In the following table I have gathered the elastic constant C12, maximum zone-centre phonon frequency without LO shift and elastic constant C44 of 10 crystals that contain copper, which were obtained from SevenNet-l3i5 calculations carried out in SevenNet 0.13.0.

| crystal | structure | C12 (GPa) | max. phonon at Γ, no LO shift (cm⁻¹) | C44 (GPa) |
|---|---|---|---|---|
| CoCu2Au | F-43m | 182.34 | 180.90 | 67.7 |
| Nb2CuPt | P4/mmm | 183.40 | 238.23 | 58.7 |
| Ti2CuPt | P4/mmm | 154.24 | 272.52 | 51.4 |
| CuO | rock salt | 162.38 | 338.08 | 65.9 |
| BaMnCu2 | P4/mmm | 32.02 | 212.04 | 37.7 |
| CuPd2Ge | Heusler | 144.75 | 153.70 | 47.0 |
| LiAl2Cu2 | P4/nmm | 68.50 | 367.12 | 23.3 |
| CaCuH3 | cubic perovskite | 58.33 | 960.07 | 39.1 |
| TiGaCu6 | P4/mmm | 99.07 | 241.58 | 56.2 |
| AlCoNiCu | I-4m2 | 182.56 | 325.79 | 98.8 |

There is no clear link between the maximum zone-centre phonon frequency without LO shift and the elastic constant C12 in the data collected here. At 960.07 cm⁻¹, the maximum zone-centre phonon frequency without LO shift of CaCuH3 is the highest in the table, whereas CuPd2Ge has the lowest maximum zone-centre phonon frequency without LO shift, with 153.70 cm⁻¹. Nb2CuPt and TiGaCu6 have nearly the same maximum zone-centre phonon frequency without LO shift (238.23 cm⁻¹ and 241.58 cm⁻¹), but their elastic constant C12 differs clearly, being 183.40 GPa for Nb2CuPt and 99.07 GPa for TiGaCu6.